**Computed density and Grüneisen parameter for crystals of space group P-43m**

We calculated the density and Grüneisen parameter of 11 crystals of space group P-43m with PBEsol, using VASP 6.6.1, and list them in the following table.

| crystal | density (g/cm³) | Grüneisen parameter at 300 K |
|---|---|---|
| CdHg3S4 | 6.90 | 0.35 |
| Cd3HgSe4 | 6.23 | 0.39 |
| Zn4TeO3 | 6.04 | 1.06 |
| Ga3InSb4 | 5.60 | 0.72 |
| ZnCd3Se4 | 5.59 | 0.56 |
| Cd3HgS4 | 5.54 | 0.42 |
| Ga3InAs4 | 5.40 | 0.74 |
| GaB3As4 | 5.31 | 0.84 |
| Li4Zn4AsP3 | 4.04 | 1.33 |
| Al4As3N | 3.80 | 0.59 |
| K7NaSe4 | 2.39 | 1.37 |

The Grüneisen parameter is largest for K7NaSe4, at 1.37, and smallest for CdHg3S4, at 0.35. A larger Grüneisen parameter mostly goes with a lower density, though not in every case. Compared with Al4As3N, Zn4TeO3 has a larger Grüneisen parameter (1.06 versus 0.59) and yet a higher density (6.04 g/cm³ versus 3.80 g/cm³). For the 4 crystals that contain cadmium, the mean Grüneisen parameter comes to 0.43. The other crystals average 0.95.